### Films that contain zinc: work function and mean nearest-neighbour distance

This table gathers calculated work function and mean nearest-neighbour distance for 9 films that contain zinc. The calculations were done in the unnamed code with PBE.

| crystal | crystal structure | film | work function (eV) | mean nearest-neighbour distance (Å) |
|---|---|---|---|---|
| ZnPb(110) | CsCl type | 12.9 Å | 3.818 | 3.105 |
| Zn2InTe3(001) | – | 9 Å, Zn at the surface | 4.389 | 2.857 |
| Li2MgZnAg4(10-10) | R-3m | 5.3 Å | 3.766 | 2.714 |
| ZnHgPd2(101) | – | 9 Å, Hg at the surface | 4.578 | 2.642 |
| ZnPd(101) | – | 9 Å, Zn at the surface | 4.652 | 2.628 |
| ZnAuPd2(101) | – | 9 Å, Au at the surface | 5.240 | 2.611 |
| Zn2NiPd(110) | Pmmm | 8.6 Å | 4.677 | 2.529 |
| Zn2Cu5(11-20) | R-3m | 3.9 Å | 4.114 | 2.499 |
| MgZn2CdO4(010) | Amm2 | 12.0 Å | 5.407 | 1.960 |

- As a rule of thumb for this table, the mean nearest-neighbour distance is smaller in crystals whose work function is larger.
- Not every pair fits. ZnPd(101) has a work function of 4.652 eV and Zn2Cu5(11-20) one of 4.114 eV, so the work function of ZnPd(101) is larger, but the mean nearest-neighbour distance of ZnPd(101) is larger: 2.628 Å, compared with 2.499 Å for Zn2Cu5(11-20).
- Averaged over the 4 crystals that contain palladium, the work function is 4.787 eV. For the rest it is 4.299 eV.
- MgZn2CdO4(010) has the largest work function here, 5.407 eV, while Li2MgZnAg4(10-10) has the smallest work function, 3.766 eV.